# Computed band gaps for a set of crystals that contain cadmium

Here we compare 10 crystals that contain cadmium in terms of their band gaps. The values were computed with r2SCAN+rVV10, using VASP. The crystal structures had been relaxed beforehand with PBE. The mean atomic mass is not a result of the calculations. It follows directly from the chemical formula.

```
crystal             mean atomic mass (u)  band gap (eV)
Mg7CdO8 (P2/m)                      25.7            3.6
ZrCdB2O6 (R-3)                      32.1            4.4
Ca2Zn2CdO5 (R3m)                    40.3            1.3
MgCd3S4 (Amm2)                      61.2            1.9
Cd3N (P6_322)                       87.8            0.0
Zn3CdTe3S (Pmm2)                    90.4            0.9
CdSnSe2 (R-3m)                      97.3            0.2
Cd4Te2SeS (P4/mmm)                 102.0            0.0
CdPb3S4 (R-3m)                     107.8            1.0
CdAg (R-3m)                        110.1            0.0
```

On the whole, the band gap is smaller in crystals whose mean atomic mass is higher, although not in every case. The tendency breaks down for CdPb3S4 and Cd3N: CdPb3S4 has the higher mean atomic mass of the two (107.8 u against 87.8 u), yet its band gap (1.0 eV) is larger than that of Cd3N (0.0 eV). If we separate out the 3 crystals that contain oxygen, their mean band gap comes to 3.1 eV, while the rest average 0.6 eV.